## Table of change in volume per atom, substitution energy and distance to the site's neighbours for scandium-doped crystals

The change in volume per atom, substitution energy and distance to the site's neighbours of 10 scandium-doped crystals are tabulated below. I obtained them from calculations with PET-OMat-S, carried out in UPET.

\begin{tabular}{lrrrrr}
\hline
crystal & crystal structure & defect & change in volume (\%) & substitution energy (eV) & mean distance to neighbours (Å) \\
\hline
AlN & zinc blende & Sc-doped, cell of 54 atoms & 1.31 & 0.4 & 2.05 \\
Al2GaIn3N6 & P3m1 & Sc-doped, cell of 36 atoms & -0.61 & -3.5 & 2.08 \\
TiGeO4 & P-42\_1m & Sc-doped, cell of 24 atoms & 2.29 & 1.2 & 2.08 \\
Y2Si2O7 & C2/m & Sc-doped, cell of 33 atoms & -2.16 & 0.5 & 2.15 \\
ZrHfN2 & P-3m1 & Sc-doped, cell of 32 atoms & -0.31 & -0.2 & 2.30 \\
Ni & fcc & Sc-doped, cell of 27 atoms & 2.44 & -1.0 & 2.54 \\
TiNiSi2 & P4/mmm & Sc-doped, cell of 32 atoms & 1.17 & 0.2 & 2.68 \\
ZrTiSi4 & F222 & Sc-doped, cell of 36 atoms & -0.21 & 0.4 & 2.77 \\
TaMo & Cmmm & Sc-doped, cell of 32 atoms & 0.38 & 1.1 & 2.84 \\
ZrOs2 & P6\_3/mmc & Sc-doped, cell of 36 atoms & -0.09 & 0.0 & 3.10 \\
\hline
\end{tabular}

Knowing the change in volume per atom of a crystal in this set tells me little about its distance to the site's neighbours. No crystal in the table exceeds Sc-doped ZrOs2 in distance to the site's neighbours (3.10 Å), and none falls below Sc-doped AlN (2.05 Å). The 3 crystals that contain nitrogen have a mean distance to the site's neighbours of 2.14 Å. For the others the mean is 2.59 Å. The defects are neutral, and their energies are for atoms exchanged with the pure elements.